### Calculated change in volume per atom and distance to the site's neighbours of point defects in crystals that contain oxygen

Listed below are 7 point defects in crystals that contain oxygen with their change in volume per atom and distance to the site's neighbours, as obtained from SevenNet-l3i5 calculations in SevenNet 0.13.0.

| crystal | crystal structure | defect | change in volume (%) | mean distance to neighbours (Å) |
|---|---|---|---|---|
| HfGeO4 | Cmmm | Ag-doped, cell of 24 atoms | 3.119 | 2.16 |
| Ga2O3 | C2/m | F-doped, cell of 30 atoms | 2.274 | 2.12 |
| LiNbO3 | R3c | Sc-doped, cell of 40 atoms | 1.843 | 2.14 |
| Ir3RuO8 | Cmmm | 6.25% F | 0.532 | 2.10 |
| TiO2 | I4_1/amd | 5.56% Pd | 0.420 | 2.01 |
| BSbO4 | I4_1/amd | 25% Mo | 0.284 | 2.08 |
| LuScTa2O8 | P2 | W-doped, cell of 24 atoms | 0.117 | 2.03 |

Of all entries, Ag-doped HfGeO4 has the largest change in volume per atom, at 3.119 %, and W-doped LuScTa2O8 the smallest, at 0.117 %. A tendency is seen for the distance to the site's neighbours to be larger where the change in volume per atom is larger. One deviation is found for F-doped Ga2O3 and Sc-doped LiNbO3. The change in volume per atom is 2.274 % for F-doped Ga2O3 and 1.843 % for Sc-doped LiNbO3, while the distance to the site's neighbours is 2.12 Å and 2.14 Å, so the distance to the site's neighbours of F-doped Ga2O3 is smaller despite its larger change in volume per atom.